We calculated volume per atom, formation energy and density for 6 crystals that contain gallium. The method was rev-vdW-DF2 and the program was VASP 6.6.1. The results are collected in the table below.

```
crystal,structure,volume per atom (Å³),formation energy (eV/atom),density (g/cm³)
GaTlO2,P4mm,18.241,-1.071,6.97
GaAgO2,R3m,13.573,-1.063,6.41
Ga2Ge2O5,P-3m1,11.889,-1.344,5.66
Ga2TeSe,P3m1,27.774,-0.419,5.17
Ga2SbI,P-6m2,34.045,-0.114,4.73
GaB5P2N4,Amm2,12.166,-0.035,2.75
```

The formation energy is highest for GaB5P2N4 (−0.035 eV/atom) and lowest for Ga2Ge2O5 (−1.344 eV/atom). Sorting the rows by formation energy reveals a pattern. Crystals whose formation energy is higher tend to have a density that is lower, though not in every case. GaTlO2 and Ga2Ge2O5 go against this tendency. GaTlO2 has the higher formation energy of the two (−1.071 eV/atom and −1.344 eV/atom), but its density of 6.97 g/cm³ is higher than that of Ga2Ge2O5, which is 5.66 g/cm³. Of the crystals in the table, 3 contain oxygen. These have a mean formation energy of −1.159 eV/atom. The other crystals have a mean of −0.189 eV/atom.